The table below gives the lattice parameter a, transverse speed of sound and basal-plane Drude plasma energy of 10 crystals of space group I4/mmm that contain silicon, calculated with PBEsol in VASP.

| crystal | a (Å) | transverse speed of sound (km/s) | basal-plane Drude plasma energy (eV) |
|---|---|---|---|
| MoSi2 | 3.19 | 5.471 | 2.2 |
| WSi2 | 3.20 | 4.484 | 2.6 |
| NbNi2Si2 | 3.57 | 3.526 | 3.2 |
| ZrCo2Si2 | 3.70 | 4.193 | 3.7 |
| ScCo2Si2 | 3.73 | 4.196 | 3.4 |
| ZrFe2Si2 | 3.81 | 3.832 | 3.7 |
| LuNi2Si2 | 3.87 | 2.981 | 4.6 |
| CaCu2Si2 | 4.01 | 3.548 | 5.5 |
| ZrRu2Si2 | 4.05 | 3.329 | 4.4 |
| YPd2Si2 | 4.09 | 2.860 | 4.6 |

There is a general tendency for the transverse speed of sound to be lower where the lattice parameter a is larger, although the pattern is not strict. An exception is ScCo2Si2 compared with NbNi2Si2: although the lattice parameter a of ScCo2Si2 is larger (3.73 Å against 3.57 Å), its transverse speed of sound is higher (4.196 km/s against 3.526 km/s). At 5.471 km/s, the transverse speed of sound of MoSi2 exceeds that of every other entry, and at 2.860 km/s, the transverse speed of sound of YPd2Si2 is below all the rest.